### Calculated values of volume per atom, density and minimum direct gap: crystals that contain copper

The following values of volume per atom, density and minimum direct gap for 15 crystals that contain copper are calculated, not measured. The calculations used PBE+D3(BJ) as implemented in Quantum ESPRESSO. The mean atomic mass column is derived from the formula, not from the calculations.

```json
[
  {"crystal": "CuBiAsCl", "structure": "R3m", "mean atomic mass (u)": 96, "volume per atom (Å³)": 26.65, "density (g/cm³)": 5.965, "minimum direct gap (eV)": 0.662},
  {"crystal": "CuI", "structure": "P4/nmm", "mean atomic mass (u)": 95, "volume per atom (Å³)": 24.88, "density (g/cm³)": 6.356, "minimum direct gap (eV)": 1.500},
  {"crystal": "CuI", "structure": "P3m1", "mean atomic mass (u)": 95, "volume per atom (Å³)": 25.34, "density (g/cm³)": 6.240, "minimum direct gap (eV)": 1.595},
  {"crystal": "CuSbSe2", "structure": "Pnma", "mean atomic mass (u)": 86, "volume per atom (Å³)": 22.99, "density (g/cm³)": 6.197, "minimum direct gap (eV)": 0.735},
  {"crystal": "GaCuBr4", "structure": "C2/m", "mean atomic mass (u)": 75, "volume per atom (Å³)": 24.80, "density (g/cm³)": 5.053, "minimum direct gap (eV)": 0.469},
  {"crystal": "GaCuSe2", "structure": "I-42d", "mean atomic mass (u)": 73, "volume per atom (Å³)": 21.66, "density (g/cm³)": 5.580, "minimum direct gap (eV)": 0.164},
  {"crystal": "CuBr", "structure": "P4/nmm", "mean atomic mass (u)": 72, "volume per atom (Å³)": 20.65, "density (g/cm³)": 5.766, "minimum direct gap (eV)": 0.887},
  {"crystal": "CuBiCl4", "structure": "C2/m", "mean atomic mass (u)": 69, "volume per atom (Å³)": 25.26, "density (g/cm³)": 4.540, "minimum direct gap (eV)": 0.672},
  {"crystal": "CuSbPCl", "structure": "P3m1", "mean atomic mass (u)": 63, "volume per atom (Å³)": 20.32, "density (g/cm³)": 5.143, "minimum direct gap (eV)": 0.818},
  {"crystal": "CuSbS2", "structure": "Pnma", "mean atomic mass (u)": 62, "volume per atom (Å³)": 20.04, "density (g/cm³)": 5.167, "minimum direct gap (eV)": 0.980},
  {"crystal": "Al2Cu2Bi2S3Cl8", "structure": "P6_3/m", "mean atomic mass (u)": 58, "volume per atom (Å³)": 25.03, "density (g/cm³)": 3.819, "minimum direct gap (eV)": 1.216},
  {"crystal": "InCuCl4", "structure": "P2/m", "mean atomic mass (u)": 53, "volume per atom (Å³)": 22.82, "density (g/cm³)": 3.884, "minimum direct gap (eV)": 0.513},
  {"crystal": "GaCuS2", "structure": "I-42d", "mean atomic mass (u)": 49, "volume per atom (Å³)": 18.40, "density (g/cm³)": 4.452, "minimum direct gap (eV)": 0.848},
  {"crystal": "CuAsCl4", "structure": "C2/m", "mean atomic mass (u)": 47, "volume per atom (Å³)": 22.86, "density (g/cm³)": 3.393, "minimum direct gap (eV)": 0.341},
  {"crystal": "Li2CuBr2Cl", "structure": "P3m1", "mean atomic mass (u)": 45, "volume per atom (Å³)": 18.20, "density (g/cm³)": 4.146, "minimum direct gap (eV)": 2.218}
]
```

On the whole, the mean atomic mass tends to be higher where the volume per atom is larger. The tendency does not hold for Al2Cu2Bi2S3Cl8 and GaCuSe2. Although Al2Cu2Bi2S3Cl8 has a larger volume per atom (25.03 Å³, against 21.66 Å³ for GaCuSe2), its mean atomic mass of 58 u is lower than the 73 u of GaCuSe2. Splitting the table, the 3 crystals that contain bismuth give a mean volume per atom of 25.65 Å³, while the others give 21.91 Å³. The volume per atom ranges from 18.20 Å³ for Li2CuBr2Cl to 26.65 Å³ for CuBiAsCl.